A survey of crystals of the WC type that contain ruthenium by calculated mean nearest-neighbour distance, lattice parameter c and density

Calculations with LDA in SIESTA 5.4.2 supply the mean nearest-neighbour distance, lattice parameter c and density of the 6 crystals of the WC type that contain ruthenium gathered in the following table. Unlike the other columns, the mean atomic mass comes from the formula, not from the calculations.

```
crystal  mean atomic mass (u)  mean nearest-neighbour distance (Å)   c (Å)  density (g/cm³)
FeRu                       78                                 2.49  3.9903            11.27
RhRu                      102                                 2.63  4.2621            12.80
IrRu                      147                                 2.64  4.2754            18.08
RuRe                      144                                 2.66  4.3030            17.38
PtRu                      148                                 2.68  4.3433            17.60
RuMo                       99                                 2.70  4.3816            11.59
```

Of the crystals listed, RuMo has the largest mean nearest-neighbour distance, 2.70 Å, and FeRu the smallest, 2.49 Å. Here the ranking by mean nearest-neighbour distance reproduces the ranking by lattice parameter c exactly. LDA usually gives volumes slightly smaller than measured, and so densities slightly too high.